Calculated substitution energy and density of states near the Fermi level of point defects in crystals that contain lithium

This table covers 11 point defects in crystals that contain lithium. The substitution energy and density of states near the Fermi level shown for each were computed with PBE, and the runs were done in VASP.

| crystal | crystal structure | defect | substitution energy (eV) | DOS within 0.4 eV of the Fermi level (states/eV per atom) |
|---|---|---|---|---|
| LiAg2Sn | Heusler | Rh-doped, cell of 32 atoms | -0.242 | 0.28 |
| Li2AuP | P6_3/mmc | Zn-doped, cell of 32 atoms | 1.856 | 0.13 |
| Li2PtSb | F-43m | Si-doped, cell of 32 atoms | 0.032 | 0.31 |
| LiAg2 | P-3m1 | Cu-doped, cell of 27 atoms | 0.452 | 0.28 |
| Li | hcp | Zn-doped, cell of 36 atoms | -0.451 | 0.44 |
| Li2Mg | Cmcm | Sn-doped, cell of 36 atoms | -1.421 | 0.45 |
| LiPd2Sn | Heusler | Au-doped, cell of 32 atoms | 0.623 | 0.40 |
| LiNiO2 | I4_1/amd | Mg-doped, cell of 32 atoms | -1.578 | 0.37 |
| LiGeB4 | Pmmm | Zn-doped, cell of 24 atoms | 1.174 | 0.25 |
| LiZn | Fd-3m | Ga-doped, cell of 32 atoms | -0.340 | 0.31 |
| LiBe2GePb | P4/nmm | As-doped, cell of 30 atoms | -0.113 | 0.20 |

As a rule, the density of states near the Fermi level is lower where the substitution energy is higher, with some exceptions. Compare Au-doped LiPd2Sn and Rh-doped LiAg2Sn. The substitution energy is higher for Au-doped LiPd2Sn (0.623 eV against -0.242 eV), but the density of states near the Fermi level of Au-doped LiPd2Sn is higher (0.40 states/eV per atom against 0.28 states/eV per atom), contrary to the trend. In this table, Zn-doped Li2AuP has the highest substitution energy, at 1.856 eV, and Mg-doped LiNiO2 the lowest, at -1.578 eV.